**Table of effective electron mass, bulk modulus, shear modulus and band gap: crystals that contain gallium**

Using the unnamed code at the PBEsol level, I obtained the effective electron mass, bulk modulus, shear modulus and band gap of 10 crystals that contain gallium, as listed below.

```
crystal	electron mass (mₑ)	bulk modulus (GPa)	shear modulus (GPa)	band gap (eV)
ScAlGaInO6 (R3)	0.34	199	90	3.1
Lu4ScAl2GaO12 (R3)	0.43	183	80	3.6
Sc3Al3GaIn4BN12 (P3)	0.20	165	68	1.3
Sc3GaIn2N6 (P3m1)	0.26	137	44	1.0
GaBP2 (Ima2)	0.34	113	80	0.5
YScAlGaN4 (Cm)	0.43	91	76	1.2
Al3Ga2InP6 (P31m)	0.30	83	44	1.5
AlGa2In2P5 (R3m)	0.10	76	41	0.9
Al4Ga2Sb3P3 (Pm)	0.16	66	37	0.3
Cs2LiGaH4F2 (C2/m)	0.59	23	13	2.3
```

- In this table ScAlGaInO6 has the highest bulk modulus, 199 GPa, and Cs2LiGaH4F2 the lowest, 23 GPa.
- Crystals with a higher bulk modulus mostly have a higher shear modulus as well.
- One counterexample is Sc3Al3GaIn4BN12 compared with GaBP2. Its bulk modulus is higher (165 GPa versus 113 GPa), while its shear modulus is lower (68 GPa versus 80 GPa).
- Averaged over the 5 crystals that contain scandium, the bulk modulus is 155 GPa. The remaining crystals average 72 GPa.

These results say nothing about whether each crystal can be made. A few exist only on paper.